The formation energy, mean nearest-neighbour distance and density of 15 crystals of three elements were calculated with SevenNet-l3i5 in SevenNet 0.13.0 and are listed below. The column of mean atomic mass is derived from the formula alone.

| crystal | formation energy (eV/atom) | mean nearest-neighbour distance (Å) | density (g/cm³) | mean atomic mass (u) |
|---|---|---|---|---|
| LaPt2B (P6_222) | −0.94 | 2.3772 | 12.5 | 134.97 |
| Fe2CoNi2 (P4/n) | −0.03 | 2.3950 | 8.5 | 57.60 |
| AlCuPd2 (Heusler) | −0.63 | 2.6306 | 9.0 | 75.84 |
| Ti3CrN4 (Pm-3m) | −1.43 | 2.1159 | 5.5 | 31.45 |
| K6SO5 (P31m) | −1.05 | 2.1698 | 2.3 | 28.89 |
| YAlO3 (P6_3/mmc) | −3.23 | 1.9481 | 4.5 | 32.78 |
| PdPtTe4 (P2_1/c) | −0.31 | 2.7634 | 8.9 | 135.32 |
| Hf3Si3N8 (P-6) | −1.21 | 1.8385 | 6.3 | 52.27 |
| Zr4S5O3 (Pm) | −2.02 | 2.2872 | 4.1 | 47.77 |
| CeRh3B (Pm-3m) | −0.77 | 2.2977 | 10.0 | 91.93 |
| KAuF4 (I4/mcm) | −1.83 | 2.1023 | 4.7 | 52.01 |
| CsLuSe2 (R-3m) | −1.70 | 3.0432 | 6.1 | 116.46 |
| MgZnO2 (P-4m2) | −2.02 | 1.9948 | 4.1 | 30.42 |
| AlInAu (half-Heusler) | −0.27 | 2.7701 | 8.6 | 112.92 |
| MgZnTe2 (Cmmm) | −0.63 | 2.7168 | 4.2 | 86.22 |

- CsLuSe2 has the largest mean nearest-neighbour distance in the table, 3.0432 Å, and Hf3Si3N8 the smallest, 1.8385 Å.
- Mean atomic mass and mean nearest-neighbour distance mostly rise together: a higher mean atomic mass usually means a larger mean nearest-neighbour distance.
- Hf3Si3N8 and K6SO5 go against this. Hf3Si3N8 has the higher mean atomic mass (52.27 u against 28.89 u), yet its mean nearest-neighbour distance is smaller: 1.8385 Å against 2.1698 Å.